# Table of Poisson's ratio, effective electron mass and Debye temperature: crystals that contain arsenic

For 13 crystals that contain arsenic I calculated the Poisson's ratio, effective electron mass and Debye temperature with PBEsol, using the unnamed code. The results are in the table.

| crystal | structure | Poisson's ratio | electron mass (mₑ) | elastic Debye temperature (K) |
|---|---|---|---|---|
| Lu2VAsO8 | I-4m2 | 0.320 | 2.103 | 429.74 |
| MgSiSbAs | I2_12_12_1 | 0.313 | 0.135 | 267.58 |
| Cd2Ge2AsP3 | C2 | 0.287 | 0.051 | 312.28 |
| Zn3Al3SbAs2Se3 | Cm | 0.284 | 0.106 | 304.85 |
| ZnAlAsS | R3m | 0.282 | 0.162 | 368.07 |
| Al4Sb3As | Amm2 | 0.271 | 0.111 | 300.15 |
| Al7As6P | R3m | 0.269 | 0.316 | 397.12 |
| Al4GaAsP4 | R3m | 0.269 | 0.325 | 469.16 |
| Al2Ga2InAs5 | Imm2 | 0.265 | 0.050 | 322.59 |
| Al4Ga2Sb3As2P | Pm | 0.264 | 0.084 | 319.41 |
| Ga4SbAsP2 | I-42m | 0.244 | 0.059 | 346.76 |
| Ru3OsAs8 | C2/m | 0.221 | 0.731 | 465.45 |
| B3As2N | Cmc2_1 | 0.151 | 0.361 | 855.92 |

Sorting by effective electron mass roughly sorts by Debye temperature too, since larger effective electron masses tend to come with higher Debye temperatures. One pair that does not fit is MgSiSbAs (effective electron mass 0.135 mₑ, Debye temperature 267.58 K) and Al2Ga2InAs5 (effective electron mass 0.050 mₑ, Debye temperature 322.59 K). The effective electron mass of MgSiSbAs is larger, and still its Debye temperature is lower.